We start with 10 point defects in crystals that contain hafnium. Their maximum shift of a host atom and gap between filled and empty levels were calculated with r2SCAN in VASP 6.6.1, and the table shows the results.

| crystal | crystal structure | defect | max. shift of a host atom (Å) | gap between filled and empty levels (eV) |
|---|---|---|---|---|
| ZrHfSn2O8 | Pm | Zr-on-Sn antisite (site 1 of 2), cell of 24 atoms | 0.10 | 3.895 |
| HfSiC2 | R3m | H interstitial, cell of 29 atoms | 0.14 | 0.000 |
| HfSn3O8 | Cmmm | Sn vacancy (site 2 of 2), cell of 23 atoms | 0.16 | 0.000 |
| Hf2GeSnO8 | Cmmm | H interstitial, cell of 25 atoms | 0.24 | 0.000 |
| ThHf2O6 | P-31m | Hf interstitial, cell of 28 atoms | 0.28 | 0.481 |
| HfO2 | P4_2/nmc | Hf interstitial, cell of 25 atoms | 0.28 | 1.234 |
| HfSiS | P4/nmm | Si interstitial, cell of 25 atoms | 0.28 | 0.000 |
| HfSi5N8 | I-4 | Li interstitial, cell of 29 atoms | 0.32 | 0.000 |
| Hf3N4 | I-43d | O interstitial, cell of 29 atoms | 0.52 | 1.593 |
| ZrHf2TiO8 | I-42m | Hf vacancy, cell of 23 atoms | 0.81 | 3.525 |

The mean gap between filled and empty levels is 0.000 eV for the 3 crystals that contain silicon and 1.533 eV for all other crystals in the table. If you compare the gap between filled and empty levels with the maximum shift of a host atom crystal by crystal, no clear trend appears.